**Results for crystals of space group C2: minimum direct gaps**

Using GPAW 26.7.0 at the GLLB-SC level, the minimum direct gaps were computed for 10 crystals of space group C2, and the table below reports them. These calculations start from structures relaxed in a preceding step with PBEsol. The mean atomic mass listed here is derived from the formula, not computed by the workflow.

```
crystal        minimum direct gap (eV)  mean atomic mass (u)
TiSi2O6                          6.893                    22
Sc2Al2GaInN6                     3.722                    34
NaLiTa2Ge2O10                    5.995                    44
Al2Ag2SeS3                       3.361                    56
ZrHfSe2S2                        3.349                    82
BiSbS3                           2.064                    85
HfSnSe2S2                        2.225                    87
Ga4Te3Se3                        1.118                    90
BiSbSe3                          1.312                   114
BiSbTe3                          0.645                   143
```

Of the crystals in the table, TiSi2O6 has the largest minimum direct gap, at 6.893 eV, and BiSbTe3 the smallest minimum direct gap, at 0.645 eV. The two properties tend to move in opposite directions: where the minimum direct gap is larger, the mean atomic mass is usually lower. The tendency does not hold for NaLiTa2Ge2O10 and Sc2Al2GaInN6. Here the crystal with the larger minimum direct gap is NaLiTa2Ge2O10 (5.995 eV against 3.722 eV), but the mean atomic mass of NaLiTa2Ge2O10 (44 u) is higher than that of Sc2Al2GaInN6 (34 u). With one element stepping down its group through BiSbS3 2.064 eV, BiSbSe3 1.312 eV, BiSbTe3 0.645 eV, the minimum direct gap falls from each member to the next. A mean minimum direct gap of 1.340 eV is found for the 3 crystals that contain bismuth, and one of 3.809 eV for the remaining crystals.